# Computed maximum zone-centre phonon frequency without LO shift, mean nearest-neighbour distance and minimum optical phonon frequency of selected crystals of space group P3m1 that contain sulfur

This table collects calculated maximum zone-centre phonon frequency without LO shift, mean nearest-neighbour distance and minimum optical phonon frequency for 10 crystals of space group P3m1 that contain sulfur. All values come from LDA calculations carried out in SIESTA.

| crystal | max. phonon at Γ, no LO shift (cm⁻¹) | mean nearest-neighbour distance (Å) | min. optical phonon at Γ (cm⁻¹) |
|---|---|---|---|
| Re2SeS3 | 373.68 | 2.41 | 32.05 |
| In2CS | 546.07 | 2.26 | 65.78 |
| MgCdHgS3 | 359.75 | 2.47 | 27.67 |
| In2SeS | 284.49 | 2.58 | 25.38 |
| MgHg2S3 | 355.72 | 2.49 | 23.09 |
| Zn2SeS | 321.67 | 2.34 | 54.43 |
| In4Te2SeS | 241.52 | 2.70 | 22.12 |
| In4Se3S | 271.68 | 2.61 | 21.83 |
| LiInS2 | 451.52 | 2.38 | 58.87 |
| HfTiSO | 411.65 | 2.29 | 170.92 |

At one end of the range stands In4Te2SeS, with a mean nearest-neighbour distance of 2.70 Å. At the other stands In2CS, with 2.26 Å. As a rule, though not without exceptions, the crystals whose mean nearest-neighbour distance is larger have the lower minimum optical phonon frequency. The tendency does not hold for In2SeS and MgHg2S3. With a mean nearest-neighbour distance of 2.58 Å, In2SeS exceeds MgHg2S3 (2.49 Å), while its minimum optical phonon frequency of 25.38 cm⁻¹ is higher than the 23.09 cm⁻¹ of MgHg2S3.